The following table contains calculated values of the band gaps for 10 crystals with the half-Heusler structure. The calculations were performed in VASP 6.6.1 with SCAN. The geometries were taken from an earlier relaxation with PBEsol. The mean atomic mass listed in the table is obtained from the formula and not from the calculations.

| crystal | band gap (eV) | mean atomic mass (u) |
|---|---|---|
| NaAgO | 0.000 | 49 |
| BaICl | 4.915 | 100 |
| BaIBr | 4.500 | 115 |
| TiNiSn | 0.521 | 75 |
| BaIF | 5.357 | 94 |
| VCoSi | 0.853 | 46 |
| HfNiSn | 0.470 | 119 |
| MnCoS | 0.000 | 49 |
| MnPtSb | 0.000 | 124 |
| VCoGe | 0.969 | 61 |

- Going down the group for the one changing element, the band gap decreases consistently: BaIF 5.357 eV, BaICl 4.915 eV, BaIBr 4.500 eV.
- From these data, no systematic connection between mean atomic mass and band gap can be identified.
- For the 3 crystals in the table that contain barium, the mean band gap amounts to 4.924 eV. The remaining crystals average 0.402 eV.